This table collects the calculated surface energy, mean nearest-neighbour distance and ionisation energy of 6 films that contain oxygen. SIESTA 5.4.2 serves for all calculations, which use vdW-DF-C09.

```
crystal,crystal structure,film,surface energy (J/m²),mean nearest-neighbour distance (Å),ionisation energy (eV)
NaClO3(001),P2_1/m,18.7 Å,0.35,1.722,6.6
LaTaO4(010),P2/c,17.0 Å,0.94,1.995,6.7
MgZnO2(110),P4/mmm,6.4 Å,1.24,2.113,4.6
LaYO3(010),P2_1/m,3.7 Å,1.30,2.189,4.5
Lu2O3(0001),P-3m1,11.4 Å,1.15,2.223,6.5
LaCuSeO(100),P4/nmm,6.0 Å,1.14,2.355,3.5
```

- The mean nearest-neighbour distance ranges from 1.722 Å for NaClO3(001) to 2.355 Å for LaCuSeO(100).
- The mean nearest-neighbour distance and the ionisation energy run in opposite directions: where the mean nearest-neighbour distance is larger, the ionisation energy is usually lower.
- LaTaO4(010) and NaClO3(001) illustrate a departure: the mean nearest-neighbour distance is 1.995 Å for LaTaO4(010) and 1.722 Å for NaClO3(001), but the ionisation energy of LaTaO4(010) (6.7 eV) is higher than that of NaClO3(001) (6.6 eV).